We calculate the maximum shift of a host atom, outward shift of the neighbours and defect formation energy of 10 silicon vacancies with r2SCAN, using VASP, and collect the results below.

| crystal | crystal structure | defect | max. shift of a host atom (Å) | mean outward shift of neighbours (Å) | defect formation energy (eV) |
|---|---|---|---|---|---|
| Si4GeSn3 | P3m1 | Si vacancy (site 3 of 4), cell of 31 atoms | 2.04 | -0.6 | 1.94 |
| Zr3Si3N8 | R3 | Si vacancy, cell of 27 atoms | 0.93 | 0.5 | 6.92 |
| Si7Ge2C3 | Cm | Si vacancy (site 7 of 7), cell of 35 atoms | 0.36 | 0.3 | 3.30 |
| Mg2Si | antifluorite | Si vacancy, cell of 47 atoms | 0.03 | 0.0 | 2.91 |
| Si5Sn | P2_1/m | Si vacancy (site 1 of 5), cell of 23 atoms | 0.74 | -0.4 | 2.73 |
| Si15Ge | Amm2 | Si vacancy (site 6 of 8), cell of 31 atoms | 0.08 | 0.0 | 3.80 |
| SiC | P3m1 | Si vacancy (site 1 of 5), cell of 39 atoms | 0.32 | 0.3 | 6.55 |
| NbSi3C4 | R3m | Si vacancy (site 1 of 3), cell of 31 atoms | 0.22 | 0.2 | 5.83 |
| Si11C | Pm | Si vacancy (site 8 of 11), cell of 23 atoms | 0.71 | 0.2 | 2.27 |
| Si3As4 | P-43m | Si vacancy, cell of 27 atoms | 0.80 | -0.6 | 1.01 |

- The Si vacancy in Zr3Si3N8 has the highest defect formation energy in the table, at 6.92 eV, and the Si vacancy in Si3As4 the lowest, at 1.01 eV.
- Crystals with a higher defect formation energy mostly have a larger outward shift of the neighbours as well.
- The trend fails for the Si vacancy in Mg2Si against the Si vacancy in Si11C: the Si vacancy in Mg2Si leads in defect formation energy (2.91 eV against 2.27 eV), but its outward shift of the neighbours is smaller (0.0 Å against 0.2 Å).

Defect energies refer to neutral defects, with atoms exchanged with the pure elements.